# Table of mean nearest-neighbour distance, electronic permittivity and formation energy for crystals that contain yttrium

For 6 crystals that contain yttrium, we calculated the mean nearest-neighbour distance, electronic permittivity and formation energy with LDA, running the unnamed code. Here is what came out. Unlike the other columns, the mean atomic mass comes straight from the formula rather than from the calculations.

```
crystal,structure,mean nearest-neighbour distance (Å),electronic relative permittivity,mean atomic mass (u),formation energy (eV/atom)
LaYO3,P-3m1,2.3130,4.8,55.2,-3.780
YVO4,I4_1/a,1.8120,5.1,34.0,-3.339
YScV2O8,I-4,1.8016,5.7,30.3,-3.259
NaYAsBr,R3m,2.8405,6.8,66.7,-1.426
Y2ScInN4,R-3m,2.3179,9.9,49.2,-1.565
Y2ScGaN4,R-3m,2.2561,10.4,43.6,-1.599
```

- Where the formation energy is higher, the electronic permittivity is usually higher too.
- NaYAsBr and Y2ScGaN4 go against this. The formation energy of NaYAsBr is higher (-1.426 eV/atom versus -1.599 eV/atom), but its electronic permittivity, 6.8, is lower than the 10.4 of Y2ScGaN4.
- At the top end of the electronic permittivity column is Y2ScGaN4 (10.4), and at the bottom end is LaYO3 (4.8).
- Splitting the table, we find a mean electronic permittivity of 5.2 for the 3 crystals that contain oxygen and 9.0 for the others.